For 6 crystals of the NiAs type that contain tin, we calculated the Fermi velocity and density with HSE06 in the unnamed code, and the results are gathered in the table below.

| crystal | mean Fermi velocity (×10⁵ m/s) | density (g/cm³) |
|---|---|---|
| PdSn | 10.51 | 9.33 |
| CoSn | 7.32 | 8.99 |
| PtSn | 11.65 | 12.93 |
| RhSn | 9.37 | 9.78 |
| NiSn | 9.61 | 8.72 |
| TiSn | 4.25 | 6.29 |

There is a general tendency for the Fermi velocity to be higher in crystals whose density is higher. Not every pair follows this. Although CoSn has a higher density than NiSn (8.99 g/cm³ against 8.72 g/cm³), its Fermi velocity is lower (7.32 ×10⁵ m/s against 9.61 ×10⁵ m/s). The series NiSn 9.61 ×10⁵ m/s, PdSn 10.51 ×10⁵ m/s, PtSn 11.65 ×10⁵ m/s changes only one element, taken from successive rows of one group. The Fermi velocity grows at every step.